This entry collects the minimum direct gap, mean nearest-neighbour distance and density of 13 crystals of space group I-4m2. The values are results of vdW-DF-cx calculations performed with SIESTA 5.4.2.

| crystal | minimum direct gap (eV) | mean nearest-neighbour distance (Å) | density (g/cm³) |
|---|---|---|---|
| Cd2HgTe3 | 0.2 | 2.8433 | 6.301 |
| MgCd4Se5 | 1.0 | 2.6360 | 5.076 |
| AlGa2As3 | 0.7 | 2.4832 | 4.582 |
| SiGe2 | 0.6 | 2.4400 | 4.250 |
| Mg2Cd3O5 | 0.5 | 2.0995 | 5.295 |
| In2H2C | 1.1 | 2.0514 | 4.303 |
| Mg2Zn3O5 | 1.5 | 1.9868 | 4.448 |
| HfTiO4 | 2.5 | 1.9834 | 6.327 |
| AlGa2N3 | 2.4 | 1.9326 | 5.111 |
| SnBN2Cl | 0.9 | 1.8054 | 4.640 |
| ZrBN2Cl | 2.7 | 1.8036 | 4.022 |
| HfBN2Cl | 3.1 | 1.7956 | 6.259 |
| TiBN2Cl | 1.4 | 1.7586 | 3.388 |

Of the crystals in the table, Cd2HgTe3 has the largest mean nearest-neighbour distance, at 2.8433 Å, and TiBN2Cl the smallest, at 1.7586 Å. In general, a larger minimum direct gap is accompanied by a smaller mean nearest-neighbour distance, though the relation is not strict. Compare MgCd4Se5 and Mg2Cd3O5: the minimum direct gap is larger for MgCd4Se5 (1.0 eV against 0.5 eV), whereas the mean nearest-neighbour distance of MgCd4Se5 is larger (2.6360 Å against 2.0995 Å). This does not follow the tendency. An additional case of this kind is given by Mg2Zn3O5 and SnBN2Cl, for which the larger minimum direct gap belongs to Mg2Zn3O5 (1.5 eV, compared with 0.9 eV for SnBN2Cl), whereas the mean nearest-neighbour distance of Mg2Zn3O5 is larger (1.9868 Å, compared with 1.8054 Å).